Crystals that contain arsenic compared by effective hole mass and band gap

For 18 crystals that contain arsenic, the effective hole mass and band gap were computed at the r2SCAN level with VASP 6.6.1. The table gives the results. The mean atomic mass is not a result of the calculations. It follows directly from the formula.

```
crystal         structure  hole mass (mₑ)  mean atomic mass (u)  band gap (eV)
B3AsP2                 Cm            0.32                    28          1.252
Al5AsP4              Imm2            0.45                    33          1.758
KCa4AsO3            P-6m2            2.30                    36          1.638
K4MgAsP               R3m            2.24                    41          0.812
RbCa4AsO3           P-6m2            2.23                    41          1.712
Al4Ga2As3P3            Pm            0.27                    47          1.618
Rb2KAsCl6           Fm-3m            1.65                    50          3.731
K3Cu3As2             R-3m            0.91                    57          1.474
AlGa2As3           P6_3mc            0.19                    65          1.215
Ga6SbAs2P3             Cm            0.18                    65          0.767
AlSbAs2            Pmn2_1            0.45                    75          0.922
TiRhAs       half-Heusler            0.54                    75          1.044
Ga5InAs6             P3m1            0.13                    76          0.447
Ga4InAs5              I-4            0.10                    77          0.723
AlIn2As3               Pm            0.13                    80          0.756
AlGaInSbAs2            C2            0.11                    81          0.521
InCdAsS               R3m            0.12                    84          0.523
Sn2AsP                R3m            0.53                    86          0.952
```

At the top of the effective hole mass range stands KCa4AsO3 with 2.30 mₑ. At the bottom stands Ga4InAs5 with 0.10 mₑ. The effective hole mass and the band gap tend to move together. Where the effective hole mass is larger, the band gap is mostly larger too. K4MgAsP and Al4Ga2As3P3 go against this tendency. K4MgAsP has the larger effective hole mass (2.24 mₑ against 0.27 mₑ), yet its band gap, 0.812 eV, is smaller than that of Al4Ga2As3P3, 1.618 eV. Averaged over the 4 crystals that contain potassium, the effective hole mass is 1.77 mₑ. The remaining crystals average 0.41 mₑ.